These 6 crystals of three elements are listed with their minimum direct gap, volume per atom, minimum optical phonon frequency and maximum zone-centre phonon frequency without LO shift, which we calculated with r2SCAN+rVV10 in VASP.

```json
[
  {"crystal": "ScInN2 (R-3m)", "minimum direct gap (eV)": 3.02, "volume per atom (Å³)": 12.00, "min. optical phonon at Γ (cm⁻¹)": 146.3, "max. phonon at Γ, no LO shift (cm⁻¹)": 602.59},
  {"crystal": "ZrHf2Se6 (P-31m)", "minimum direct gap (eV)": 1.57, "volume per atom (Å³)": 25.36, "min. optical phonon at Γ (cm⁻¹)": 57.4, "max. phonon at Γ, no LO shift (cm⁻¹)": 233.72},
  {"crystal": "Ce2TiO6 (P-3m1)", "minimum direct gap (eV)": 1.29, "volume per atom (Å³)": 11.92, "min. optical phonon at Γ (cm⁻¹)": -255.4, "max. phonon at Γ, no LO shift (cm⁻¹)": 607.89},
  {"crystal": "In2Pb2Se5 (P-3m1)", "minimum direct gap (eV)": 0.74, "volume per atom (Å³)": 26.99, "min. optical phonon at Γ (cm⁻¹)": 26.9, "max. phonon at Γ, no LO shift (cm⁻¹)": 192.64},
  {"crystal": "Pb2Bi2Se5 (P-3m1)", "minimum direct gap (eV)": 0.73, "volume per atom (Å³)": 28.95, "min. optical phonon at Γ (cm⁻¹)": 24.4, "max. phonon at Γ, no LO shift (cm⁻¹)": 173.77},
  {"crystal": "SiGeSn2 (P-4m2)", "minimum direct gap (eV)": 0.35, "volume per atom (Å³)": 27.79, "min. optical phonon at Γ (cm⁻¹)": 60.9, "max. phonon at Γ, no LO shift (cm⁻¹)": 347.15}
]
```

- On the whole, the crystals with a higher maximum zone-centre phonon frequency without LO shift are the ones with a smaller volume per atom.
- Compare SiGeSn2 and ZrHf2Se6. The maximum zone-centre phonon frequency without LO shift of SiGeSn2 is higher (347.15 cm⁻¹ against 233.72 cm⁻¹), but its volume per atom is larger (27.79 Å³ against 25.36 Å³).
- Split the table: the 3 crystals that contain selenium average 27.10 Å³ in volume per atom, the remaining ones 17.24 Å³.
- Looking at volume per atom, the range runs from 11.92 Å³ for Ce2TiO6 up to 28.95 Å³ for Pb2Bi2Se5.

Look for negative entries in the phonon frequencies. Those are imaginary frequencies written with a minus sign, and they tell us the structure isn't stable as it stands.